Using PBEsol within VASP, we calculated the maximum atomic spin moment and work function of 9 films with (100) faces. The results are collected in the table.

```json
[
  {"crystal": "Ni4Pt(100)", "crystal structure": "C2/m", "film": "7.2 Å", "max. spin moment of an atom (μB)": 0.741, "work function (eV)": 4.9},
  {"crystal": "CeCuSb2(100)", "crystal structure": "P4/nmm", "film": "8.7 Å", "max. spin moment of an atom (μB)": 0.759, "work function (eV)": 3.9},
  {"crystal": "CaRuO3(100)", "crystal structure": "Pnma", "film": "11.1 Å", "max. spin moment of an atom (μB)": 1.167, "work function (eV)": 4.6},
  {"crystal": "AlCoPt(100)", "crystal structure": "I4mm", "film": "6.9 Å", "max. spin moment of an atom (μB)": 1.840, "work function (eV)": 4.8},
  {"crystal": "Zr3FeCo2B3C3(100)", "crystal structure": "–", "film": "10 Å, Fe at the surface", "max. spin moment of an atom (μB)": 2.002, "work function (eV)": 4.3},
  {"crystal": "Mn2AlB2(100)", "crystal structure": "Cmmm", "film": "4.3 Å", "max. spin moment of an atom (μB)": 2.247, "work function (eV)": 4.6},
  {"crystal": "CaMnZn2(100)", "crystal structure": "P4/nmm", "film": "6.1 Å", "max. spin moment of an atom (μB)": 2.705, "work function (eV)": 3.3},
  {"crystal": "Fe3Co4Ni6Pt2(100)", "crystal structure": "–", "film": "11 Å, Pt at the surface", "max. spin moment of an atom (μB)": 2.720, "work function (eV)": 5.4},
  {"crystal": "FeNi(100)", "crystal structure": "Pmmn", "film": "7.5 Å", "max. spin moment of an atom (μB)": 2.917, "work function (eV)": 4.3}
]
```

Among the crystals considered, Fe3Co4Ni6Pt2(100) has the largest work function (5.4 eV), while CaMnZn2(100) has the smallest (3.3 eV). A comparison of the maximum atomic spin moment with the work function yields no discernible pattern across this set. Crystals that contain platinum, 3 in number, show a mean work function of 5.0 eV, whereas the others show a mean of 4.2 eV. The maximum atomic spin moment of CaMnZn2(100) (2.705 μB) is close to that of Fe3Co4Ni6Pt2(100) (2.720 μB), whereas their work function values, 3.3 eV and 5.4 eV, are distinctly different.